Calculations with PBEsol in GPAW yielded the elastic constant C13, estimated Vickers hardness and Poisson's ratio of 16 crystals of space group P-4m2, which are listed below.

| crystal | C13 (GPa) | estimated Vickers hardness (GPa) | Poisson's ratio |
|---|---|---|---|
| GaInSb2 | 36.68 | 3.57 | 0.287 |
| Al2GaIn3Sb6 | 37.71 | 3.77 | 0.282 |
| In2SbP | 42.22 | 3.81 | 0.297 |
| InBSb2 | 48.34 | 4.17 | 0.310 |
| GaAlSb2 | 39.79 | 4.56 | 0.264 |
| GaInAs2 | 47.93 | 4.81 | 0.282 |
| AlIn5P6 | 55.97 | 5.19 | 0.291 |
| Ga3InAs4 | 47.53 | 5.44 | 0.265 |
| Ge3Sn | 42.37 | 5.53 | 0.246 |
| Ga2AsP | 57.18 | 6.93 | 0.256 |
| Si3Sn | 52.53 | 7.08 | 0.244 |
| Si7Ge8Sn | 51.89 | 7.87 | 0.226 |
| Si7Sn | 57.27 | 7.96 | 0.241 |
| Si3Ge | 58.16 | 8.86 | 0.227 |
| Si7Ge | 60.26 | 9.05 | 0.229 |
| Si7C | 73.00 | 9.94 | 0.247 |

Of all entries, Si7C shows the highest elastic constant C13, 73.00 GPa, and GaInSb2 the lowest, 36.68 GPa. For most of the crystals, a higher elastic constant C13 goes together with a higher estimated Vickers hardness.

An exception is InBSb2: its elastic constant C13 (48.34 GPa) is higher than that of Ge3Sn (42.37 GPa), yet its estimated Vickers hardness (4.17 GPa) is lower than that of Ge3Sn (5.53 GPa). A further exception is found for AlIn5P6 and Si7Ge8Sn. Although AlIn5P6 has the higher elastic constant C13 (55.97 GPa against 51.89 GPa), its estimated Vickers hardness is lower than that of Si7Ge8Sn (5.19 GPa against 7.87 GPa). Averaged over the 5 crystals that contain antimony, the elastic constant C13 is 40.95 GPa, and over the others 54.92 GPa.